All values of surface energy and band gap in this table come from r2SCAN calculations performed with the unnamed code on 15 films that contain arsenic.

```
crystal            crystal structure    film  surface energy (J/m²)  band gap (eV)
AlInSbAs(11-20)                 P3m1   8.6 Å                  0.525           1.50
BaMg2As2(11-20)                P-3m1  11.2 Å                  0.756           1.43
GaAs(10-10)                 wurtzite  13.8 Å                  0.619           1.26
Ga4SbAsP2(11-20)                 R3m   8.1 Å                  0.627           1.24
Al2CuAsSe2(100)                I-4m2   3.9 Å                  0.519           1.22
Al3InSb3As(11-20)                R3m   4.3 Å                  0.782           1.03
InAs(110)                zinc blende  10.9 Å                  0.576           0.95
AlGaBAs3(11-20)                 P3m1   5.8 Å                  0.609           0.53
GaNiPdAs(010)                 Pmn2_1  16.9 Å                  1.367           0.00
HfTiGa2As2(100)                   C2   8.9 Å                  1.220           0.00
TaAsP(010)                      C2/m   5.0 Å                  1.960           0.00
CuAsS(001)                      Pnma  10.7 Å                  1.053           0.00
FeAsSe(010)                   P2_1/c  14.5 Å                  1.138           0.00
BaPdAs(11-20)                  P-6m2  10.8 Å                  0.857           0.00
ScPd7As2(100)                 I4/mmm   8.0 Å                  1.314           0.00
```

In most cases, a larger band gap goes together with a lower surface energy. Compared with InAs(110), BaMg2As2(11-20) has a larger band gap (1.43 eV vs. 0.95 eV) and still a higher surface energy (0.756 J/m² vs. 0.576 J/m²), contrary to the trend. A further counterexample is given by GaAs(10-10) relative to Al2CuAsSe2(100). Here the larger band gap belongs to GaAs(10-10) (1.26 eV vs. 1.22 eV), and yet GaAs(10-10) has a higher surface energy, 0.619 J/m² as opposed to 0.519 J/m². Averaged over the 3 entries that contain antimony, the band gap is 1.26 eV, whereas the remaining crystals average 0.45 eV.